**Computed surface energy, density of states near the Fermi level and work function for films that contain gold**

This table holds surface energy, density of states near the Fermi level and work function for 10 films that contain gold. The calculations used PBEsol as implemented in Quantum ESPRESSO 7.5.

| crystal | crystal structure | film | surface energy (J/m²) | DOS within 0.2 eV of the Fermi level (states/eV per atom) | work function (eV) |
|---|---|---|---|---|---|
| LaAu(010) | Cmcm | 17.0 Å | 0.819 | 0.928 | 2.769 |
| AuPt3(001) | C2/c | 4.6 Å | 1.645 | 1.440 | 5.787 |
| Au8Pt(001) | I4/mmm | 8.1 Å | 1.327 | 0.300 | 5.247 |
| AgAu3(111) | Cu3Au type | 7.0 Å | 1.054 | 0.465 | 5.154 |
| CuAuTe(010) | Cmcm | 13.3 Å | 0.288 | 0.272 | 4.327 |
| AuPd(10-10) | R-3m | 6.5 Å | 1.616 | 0.963 | 5.309 |
| AuSn4(001) | Ccce | 6.4 Å | 0.571 | 0.401 | 4.107 |
| Li2Mg3Au(10-10) | P-3m1 | 4.0 Å | 0.825 | 0.470 | 2.809 |
| AuPt(11-20) | WC type | 6.9 Å | 1.723 | 0.747 | 5.184 |
| Hf2Au(001) | I4/mmm | 5.8 Å | 2.868 | 1.978 | 4.042 |

In most cases, the crystal with the higher density of states near the Fermi level also has the higher surface energy. LaAu(010) and Au8Pt(001) break the trend. With 0.928 states/eV per atom, the density of states near the Fermi level of LaAu(010) is higher than the 0.300 states/eV per atom of Au8Pt(001). The surface energy of LaAu(010) is lower, though: 0.819 J/m² against 1.327 J/m². In surface energy, CuAuTe(010) sits at the bottom with 0.288 J/m². Hf2Au(001) sits at the top with 2.868 J/m².